Calculated distance to the site's neighbours and change in volume per atom of point defects in crystals that contain silicon

In this section we turn to 15 point defects in crystals that contain silicon, whose distance to the site's neighbours and change in volume per atom were calculated with optB88-vdW using CP2K and are set out in the table below.

```
crystal    crystal structure                                           defect  mean distance to neighbours (Å)  change in volume (%)
Si3Ge5                    Cm                                          8.33% P                             2.47                  0.36
SiGe2Sn                  R3m                       Ga-doped, cell of 28 atoms                             2.53                  0.16
SiGe5Sn2                P3m1                       Sb-doped, cell of 32 atoms                             2.81                  2.44
SiGe2                   C2/m                       Sb-doped, cell of 24 atoms                             2.67                  3.79
LaPd2Si2              I4/mmm  10% Al, +1.5% biaxial strain in the (001) plane                             2.54                  0.56
Si3Ge8Sn5                 Pm                                          12.5% P                             2.57                 -0.65
Ti3PdSi4                  Pm                                           25% Bi                             2.98                 14.68
CoSi2               fluorite                       Na-doped, cell of 24 atoms                             2.48                  3.01
CaIn2Si2                P4mm                                           25% La                             3.31                  1.03
NbSiC2                  P3m1                                            25% N                             2.05                 -2.48
TaWSi4                  C2/m                                           25% Nb                             2.69                  1.07
Si2Ge                     Pm                        B-doped, cell of 24 atoms                             2.14                 -3.38
Si7Ge3                  Imm2                                         16.7% As                             2.49                 -0.28
SiSn                    Pmma                                         12.5% Sb                             2.79                  4.81
Si5Sn3                    Pm                                             5% B                             2.26                 -2.87
```

The changes in volume per atom range from -3.38 % for B-doped Si2Ge up to 14.68 % for Ti3PdSi4 with 25% Bi. The distance to the site's neighbours broadly follows the change in volume per atom, so that crystals whose change in volume per atom is larger tend to have a distance to the site's neighbours that is larger too. The tendency does not hold everywhere. Compared with CaIn2Si2 with 25% La, Sb-doped SiGe2 has the larger change in volume per atom (3.79 % against 1.03 %) but a distance to the site's neighbours that is smaller, 2.67 Å against 3.31 Å.